For 9 crystals of space group R-3m, the formation energy and mean nearest-neighbour distance were calculated with SevenNet-l3i5 using SevenNet. The results are given in the table.

| crystal | formation energy (eV/atom) | mean nearest-neighbour distance (Å) |
|---|---|---|
| CoRu | 0.203 | 2.583 |
| NbW | 0.082 | 2.853 |
| Hf2HC | -0.687 | 2.287 |
| TiVC2 | -0.696 | 2.112 |
| ScInN2 | -0.817 | 2.301 |
| TiTaC2 | -0.821 | 2.201 |
| Hf2Ti3CN4 | -1.600 | 2.184 |
| Sc4AlN5 | -1.763 | 2.203 |
| NaHF2 | -2.285 | 1.446 |

Of the crystals in the table, NbW has the largest mean nearest-neighbour distance (2.853 Å) and NaHF2 the smallest mean nearest-neighbour distance (1.446 Å). A higher formation energy is mostly accompanied by a larger mean nearest-neighbour distance in this table. An exception is TiVC2: its formation energy is higher than that of Sc4AlN5 (-0.696 eV/atom against -1.763 eV/atom), yet its mean nearest-neighbour distance is smaller (2.112 Å against 2.203 Å).